# Elastic constant C12, formation energy and mean nearest-neighbour distance of crystals that contain selenium

This screening covered 9 crystals that contain selenium. Their elastic constant C12, formation energy and mean nearest-neighbour distance were computed with PET-OMat-S in UPET 0.3.1 and are collected in the table.

| crystal | C12 (GPa) | formation energy (eV/atom) | mean nearest-neighbour distance (Å) |
|---|---|---|---|
| Na3SrYSe4 (P-43m) | 24.02 | -1.28 | 2.85 |
| Zn2CdSe2S (I-4m2) | 25.11 | -0.69 | 2.47 |
| MgPbTeSe (P3m1) | 27.57 | -0.66 | 2.75 |
| Be2CdHgSe4 (P3m1) | 35.71 | -0.48 | 2.36 |
| Mg2Cd4SeS5 (P3m1) | 42.73 | -0.88 | 2.53 |
| InAuTeSe (R3m) | 48.42 | -0.26 | 2.73 |
| Zn5SeS4 (R3m) | 48.52 | -0.79 | 2.37 |
| Mg3Cu3SeS5 (P3m1) | 54.78 | -0.72 | 2.34 |
| Al2CdSe4 (spinel) | 56.06 | -0.76 | 2.60 |

Set against the mean nearest-neighbour distance, the formation energy of these crystals shows no evident trend. Of all the crystals in the table, InAuTeSe has the highest formation energy (-0.26 eV/atom) and Na3SrYSe4 has the lowest formation energy (-1.28 eV/atom).

A calculation of this type does not establish that a crystal can be made, and several of the crystals here exist only on paper.